**Table of elastic constant C33, elastic constant C12 and density for crystals that contain nitrogen**

For each of 6 crystals that contain nitrogen, the table gives the elastic constant C33, elastic constant C12 and density as calculated with PET-MAD-S 1.6 in UPET 0.3.1. Calculations of this kind do not show whether all of these crystals can be made. Some of them exist only on paper.

| crystal | structure | C33 (GPa) | C12 (GPa) | density (g/cm³) |
|---|---|---|---|---|
| AlBAsN | P3m1 | 100 | 179.9 | 4.03 |
| Co2IN | P-4m2 | 141 | 112.9 | 6.77 |
| AlIn2As2N | P3m1 | 159 | 48.5 | 5.34 |
| Co2NCl | P-4m2 | 243 | 33.9 | 5.60 |
| TiTaNb2N4 | R3m | 369 | 159.6 | 9.29 |
| TaNbCN | P-6m2 | 623 | 130.4 | 11.09 |

A higher elastic constant C33 mostly goes with a higher density in these crystals. An exception is AlIn2As2N: its elastic constant C33 is higher than that of Co2IN (159 GPa against 141 GPa), yet its density is lower (5.34 g/cm³ against 6.77 g/cm³). The density is highest for TaNbCN and lowest for AlBAsN, at 11.09 g/cm³ and 4.03 g/cm³ respectively.